For 9 crystals of three elements, densities of states near the Fermi level were calculated with optB88-vdW in CP2K 2026.2. The table sums up what came out. The crystal structures had been relaxed beforehand with PBE. The mean atomic mass in the table is not a calculated result. It follows directly from the formula.

```json
[
  {"crystal": "In2AsN (R3m)", "DOS within 0.2 eV of the Fermi level (states/eV per atom)": 0.201, "mean atomic mass (u)": 80},
  {"crystal": "TaMoN (P4/nmm)", "DOS within 0.2 eV of the Fermi level (states/eV per atom)": 0.276, "mean atomic mass (u)": 97},
  {"crystal": "Ga2PN (R3m)", "DOS within 0.2 eV of the Fermi level (states/eV per atom)": 0.081, "mean atomic mass (u)": 46},
  {"crystal": "RbAgF3 (I4/mcm)", "DOS within 0.2 eV of the Fermi level (states/eV per atom)": 0.229, "mean atomic mass (u)": 50},
  {"crystal": "LiCuH2 (P4/mmm)", "DOS within 0.2 eV of the Fermi level (states/eV per atom)": 0.057, "mean atomic mass (u)": 18},
  {"crystal": "TaPC2 (P3m1)", "DOS within 0.2 eV of the Fermi level (states/eV per atom)": 0.257, "mean atomic mass (u)": 59},
  {"crystal": "Si2Ge7Sn (R3m)", "DOS within 0.2 eV of the Fermi level (states/eV per atom)": 0.045, "mean atomic mass (u)": 68},
  {"crystal": "BaZrTe3 (P6_3/mmc)", "DOS within 0.2 eV of the Fermi level (states/eV per atom)": 0.393, "mean atomic mass (u)": 122},
  {"crystal": "ZrTa2N3 (P-62m)", "DOS within 0.2 eV of the Fermi level (states/eV per atom)": 0.259, "mean atomic mass (u)": 83}
]
```

Sorting by mean atomic mass mostly sorts by density of states near the Fermi level as well: crystals with a higher mean atomic mass generally show a higher density of states near the Fermi level. The trend breaks for In2AsN and TaPC2. With 80 u against 59 u, the mean atomic mass of In2AsN is higher, while its density of states near the Fermi level of 0.201 states/eV per atom is lower than the 0.257 states/eV per atom of TaPC2. Likewise, Si2Ge7Sn has a higher mean atomic mass than Ga2PN (68 u against 46 u), but a density of states near the Fermi level that is lower (0.045 states/eV per atom against 0.081 states/eV per atom). The highest density of states near the Fermi level in the table belongs to BaZrTe3, at 0.393 states/eV per atom, and the lowest to Si2Ge7Sn, at 0.045 states/eV per atom.